We report the maximum zone-centre phonon frequency without LO shift, mean nearest-neighbour distance and density of 6 crystals that contain silver, calculated at the PBE+D3 level with VASP. Whether each of these crystals can be synthesised is not settled by such calculations. Some of them exist only on paper.

| crystal | structure | max. phonon at Γ, no LO shift (cm⁻¹) | mean nearest-neighbour distance (Å) | density (g/cm³) |
|---|---|---|---|---|
| Zn2AgAu | Heusler | 135 | 2.7340 | 11.49 |
| AgF | rock salt | 164 | 2.4991 | 6.75 |
| CuAgO | Cmme | 647 | 1.9326 | 6.67 |
| KNa2AgO2 | I4mm | 518 | 2.2232 | 3.39 |
| Na2TlAgO2 | I4mm | 503 | 2.1751 | 6.05 |
| Na2InAgO2 | I4mm | 504 | 2.1399 | 4.78 |

- With 11.49 g/cm³, the density of Zn2AgAu is the highest in the set. At the other end, KNa2AgO2 has 3.39 g/cm³.
- Where the maximum zone-centre phonon frequency without LO shift is higher, the density is usually lower.
- An exception is CuAgO, whose maximum zone-centre phonon frequency without LO shift of 647 cm⁻¹ exceeds that of Na2InAgO2 (504 cm⁻¹), yet whose density (6.67 g/cm³) is higher than that of Na2InAgO2 (4.78 g/cm³).
- Crystals that contain sodium (3 in total) have a mean density of 4.74 g/cm³, against 8.30 g/cm³ for the others.